Each row is one of 9 crystals that contain selenium. The maximum zone-centre phonon frequency without LO shift and elastic constant C13 come from calculations with SevenNet-l3i5. The program was SevenNet.

```
crystal      structure  max. phonon at Γ, no LO shift (cm⁻¹)  C13 (GPa)
Cu3AsSe3           R3c                                216.55         -4
SrCaCu2Se4      P4/mmm                                194.60         29
Hg2SeS          P6_3mc                                235.96         33
KInSe2            R-3m                                156.92         18
Zn2Cd2Te3Se        R3m                                177.86         26
MgZnSe2           R-3m                                232.03         43
LaAlSe3       P6_3/mmc                                357.17         54
ZnHgTeSe          P3m1                                180.40         25
ScInSe3           R-3c                                225.21         32
```

Crystals with a higher elastic constant C13 tend to have a higher maximum zone-centre phonon frequency without LO shift as well. The rule is not strict. Zn2Cd2Te3Se is an exception. Its elastic constant C13 is higher than that of Cu3AsSe3 (26 GPa against -4 GPa). Yet its maximum zone-centre phonon frequency without LO shift is lower: 177.86 cm⁻¹ against 216.55 cm⁻¹. The highest maximum zone-centre phonon frequency without LO shift belongs to LaAlSe3, with 357.17 cm⁻¹. The lowest maximum zone-centre phonon frequency without LO shift belongs to KInSe2, with 156.92 cm⁻¹.